**Crystals that contain vanadium: formation energy, net spin moment per atom and volume per atom**

These 11 crystals that contain vanadium are listed with their formation energy, net spin moment per atom and volume per atom, which we calculated with PBEsol in VASP 6.6.1. No calculation is needed for the mean atomic mass, since the formula fixes it.

| crystal | formation energy (eV/atom) | net moment per atom (μB) | volume per atom (Å³) | mean atomic mass (u) |
|---|---|---|---|---|
| VCdO3 (Cmmm) | -1.59 | 0.20 | 16.05 | 42.3 |
| KVSO (Pmm2) | -1.37 | 0.50 | 20.60 | 34.5 |
| VTe (Cmcm) | -0.20 | 0.00 | 20.69 | 89.3 |
| HfTiV2O8 (Immm) | -2.86 | 0.17 | 10.54 | 38.0 |
| HfVO4 (I4_1md) | -2.98 | 0.17 | 10.99 | 48.9 |
| Ca3VSe4 (Pm-3m) | -1.53 | 0.00 | 23.37 | 60.9 |
| Sr2VPO6 (P4/mmm) | -2.54 | 0.14 | 10.79 | 35.3 |
| V3O4 (Fd-3m) | -2.12 | 0.58 | 10.11 | 31.0 |
| V3CoNi3Si (Pm) | -0.27 | 0.17 | 11.42 | 52.0 |
| NbV2MoO8 (Cmmm) | -2.41 | 0.30 | 10.50 | 34.9 |
| TaNbV2O8 (Imm2) | -2.66 | 0.33 | 10.82 | 42.0 |

Sort by volume per atom and the mean atomic mass mostly climbs along, though a few crystals step out of line. The trend fails for KVSO and TaNbV2O8. KVSO leads in volume per atom, 20.60 Å³ to 10.82 Å³, and yet its mean atomic mass of 34.5 u is lower than the 42.0 u of TaNbV2O8. KVSO and VTe match in volume per atom, 20.60 Å³ to 20.69 Å³, yet differ clearly in mean atomic mass, 34.5 u to 89.3 u.